The table below lists the volume per atom and density of 11 crystals that contain selenium, calculated with PBEsol in VASP. Unlike the other columns, the mean atomic mass is taken from the formula rather than from any calculation.

```
crystal      structure  volume per atom (Å³)  density (g/cm³)  mean atomic mass (u)
GdAgSeO         I4_1md                  19.0              7.9                    90
SnPb3Se4        P4/mmm                  27.9              7.9                   132
Hg2SeS           P-4m2                  27.2              7.8                   128
ZnPbSe2         P4/mmm                  23.8              7.5                   108
Cd2TeSe           R-3m                  24.7              7.3                   108
NbAg3Se4         P-42m                  24.7              6.1                    92
Ge4TeSe3           R3m                  23.1              5.9                    82
Mg2Cd4Se3S3       P3m1                  25.8              4.5                    69
K3NbSe4            R3c                  31.4              3.5                    66
Be2SeS           P-4m2                  15.5              3.5                    32
SiSe2               C2                  30.7              3.4                    62
```

Comparing the density with the volume per atom across the table, no consistent relation emerges. Dividing the mean atomic mass (in u) by the volume per atom (in Å³) and multiplying by 1.6605 gives the density in g/cm³. Be2SeS shows the smallest volume per atom (15.5 Å³), and K3NbSe4 the largest (31.4 Å³).